# Mean nearest-neighbour distance, formation energy, bulk modulus and transverse speed of sound of selected crystals that contain tin

Using WC within SIESTA 5.4.2, we calculated the mean nearest-neighbour distance, formation energy, bulk modulus and transverse speed of sound of 10 crystals that contain tin. The results are collected in the table.

| crystal | structure | mean nearest-neighbour distance (Å) | formation energy (eV/atom) | bulk modulus (GPa) | transverse speed of sound (km/s) |
|---|---|---|---|---|---|
| InAu2Sn | P-6m2 | 2.828 | -0.14 | 90 | 1.1 |
| Al3Sn | Cmmm | 2.987 | 0.16 | 58 | 1.5 |
| Ag3Sn | Cu3Au type | 2.968 | -0.02 | 102 | 1.6 |
| MgHgSn2As4 | I-4 | 2.637 | -0.15 | 53 | 1.9 |
| GeSn | P-3m1 | 2.637 | 0.12 | 49 | 2.0 |
| Sn3TeSe2 | Immm | 3.019 | -0.43 | 52 | 2.1 |
| Si5Sn3 | P-43m | 2.479 | 0.14 | 67 | 3.2 |
| BaSnO3 | cubic perovskite | 2.250 | -2.33 | 144 | 3.8 |
| BaSrTiSnO6 | F-43m | 2.147 | -2.86 | 168 | 4.1 |
| MgSnN2 | R-3m | 2.250 | -0.56 | 158 | 4.5 |

The transverse speed of sound generally runs counter to the mean nearest-neighbour distance, being lower in crystals whose mean nearest-neighbour distance is larger. One departure from the trend concerns Sn3TeSe2 and InAu2Sn: the mean nearest-neighbour distance of Sn3TeSe2 is larger (3.019 Å versus 2.828 Å), yet its transverse speed of sound (2.1 km/s) is higher than that of InAu2Sn (1.1 km/s).